**Films with (100) faces compared by electron affinity and ionisation energy**

This table contains calculated values of electron affinity and ionisation energy for 7 films with (100) faces. All calculations were done in VASP using HSE06. Structural relaxation had been carried out beforehand with PBEsol.

```
crystal        crystal structure             film  electron affinity (eV)  ionisation energy (eV)
LiMgAs(100)               P4/nmm           11.8 Å                    3.57                    3.81
VBS4(100)                    I-4            5.0 Å                    4.79                    6.42
BaCdAsF(100)              P4/nmm           10.9 Å                    2.48                    3.98
ZrO2(100)                 Pca2_1           10.5 Å                    3.24                    8.33
Sc2GeTe4(100)              I-4m2           11.7 Å                    3.98                    5.06
BaIF(100)                 P4/nmm            4.6 Å                    2.01                    7.11
Si5Ge(100)                  Imm2  7.8 Å, H-capped                    3.22                    5.15
```

Comparing the ionisation energy with the electron affinity for these crystals gives no clear relation. With 4.79 eV, VBS4(100) has the largest electron affinity in the table, while BaIF(100) has the smallest, 2.01 eV.